Crystals of four elements: density and volume per atom

The table below holds 11 crystals of four elements. Its columns give the density and volume per atom. The values come from calculations with MACE-MPA-0+D3(BJ) in MACE. Note the difference in origin: the mean atomic mass is set by the formula, while the other values are calculated.

```
crystal,density (g/cm³),volume per atom (Å³),mean atomic mass (u)
Li3AgH8N4 (I-4),2.31,8.7,12.0
Cs2Zn3TeN2 (P6/mmm),4.44,28.9,77.2
In3Sb3SeS8 (Cm),5.02,23.0,69.7
LaMgScO4 (I4mm),5.26,12.3,38.9
SrCaOsH6 (F-43m),5.35,11.2,36.0
Ba2CaTi3O9 (P4/mmm),5.37,12.4,40.2
ZnAg2SiSe4 (I-4),5.46,23.8,78.1
ScBiS2O (P4/nmm),5.70,19.4,66.8
Zn2CdHgSe4 (Pm),6.10,25.9,95.0
AlGa2InO6 (R3),6.17,10.2,37.7
Zn2In2CdO6 (R3m),6.23,13.8,51.7
```

- The range of the volume per atom runs from 8.7 Å³ for Li3AgH8N4 to 28.9 Å³ for Cs2Zn3TeN2.
- A larger volume per atom usually means a higher mean atomic mass in this table. The link is a tendency, not an exact one.
- Compare Cs2Zn3TeN2 with ZnAg2SiSe4. The volume per atom of Cs2Zn3TeN2 is larger, 28.9 Å³ against 23.8 Å³. But the mean atomic mass of Cs2Zn3TeN2 is lower, 77.2 u against 78.1 u.